For 13 films that contain arsenic, the table gives the electron affinity, band gap and ionisation energy as obtained from RPBE calculations carried out with GPAW. These calculations start from structures relaxed with PBE, not with the method used for the properties themselves.

<table>
<tr><th>crystal</th><th>crystal structure</th><th>film</th><th>electron affinity (eV)</th><th>band gap (eV)</th><th>ionisation energy (eV)</th></tr>
<tr><td>InAs(10-10)</td><td>wurtzite</td><td>7.6 Å</td><td>3.81</td><td>0.95</td><td>4.76</td></tr>
<tr><td>Al2Ga2AsP3(010)</td><td>Cm</td><td>7.8 Å</td><td>3.77</td><td>1.78</td><td>5.55</td></tr>
<tr><td>Al3AsP2(100)</td><td>Pmn2_1</td><td>9.9 Å</td><td>4.52</td><td>1.01</td><td>5.53</td></tr>
<tr><td>AlAs(110)</td><td>zinc blende</td><td>10.1 Å</td><td>4.26</td><td>0.86</td><td>5.12</td></tr>
<tr><td>Ga3AsP2(010)</td><td>Imm2</td><td>5.9 Å</td><td>4.73</td><td>0.35</td><td>5.08</td></tr>
<tr><td>Ga2AsP(110)</td><td>Pmc2_1</td><td>3.4 Å</td><td>3.13</td><td>2.16</td><td>5.28</td></tr>
<tr><td>RbAsF6(11-20)</td><td>R-3</td><td>7.8 Å</td><td>4.04</td><td>5.27</td><td>9.31</td></tr>
<tr><td>AlIn2AsP2(11-20)</td><td>P3m1</td><td>4.2 Å</td><td>3.28</td><td>2.06</td><td>5.34</td></tr>
<tr><td>GaInAsN(11-20)</td><td>P3m1</td><td>7.4 Å</td><td>4.28</td><td>0.31</td><td>4.60</td></tr>
<tr><td>Ge15As2N18(0001)</td><td>–</td><td>8 Å, As at the surface</td><td>4.32</td><td>0.89</td><td>5.21</td></tr>
<tr><td>Ga2AsN(11-20)</td><td>P3m1</td><td>7.3 Å</td><td>4.29</td><td>0.61</td><td>4.90</td></tr>
<tr><td>Cd2AsCl(11-20)</td><td>P3m1</td><td>6.7 Å</td><td>4.01</td><td>1.11</td><td>5.12</td></tr>
<tr><td>GaInAs2(11-20)</td><td>P3m1</td><td>8.4 Å</td><td>3.86</td><td>1.19</td><td>5.05</td></tr>
</table>

Crystals with a larger band gap tend to have a higher ionisation energy as well, although the trend is not without exceptions. The trend does not hold for GaInAs2(11-20) and Ge15As2N18(0001). With 1.19 eV, GaInAs2(11-20) has the larger band gap (against 0.89 eV for Ge15As2N18(0001)), but its ionisation energy is lower: 5.05 eV against 5.21 eV.

Another case of this kind is InAs(10-10) compared with Ga3AsP2(010). Although the band gap of InAs(10-10) (0.95 eV) is larger than that of Ga3AsP2(010) (0.35 eV), the ionisation energy of InAs(10-10) (4.76 eV) is lower than that of Ga3AsP2(010) (5.08 eV). Of the crystals listed, RbAsF6(11-20) has the largest band gap, 5.27 eV, and GaInAsN(11-20) the smallest, 0.31 eV.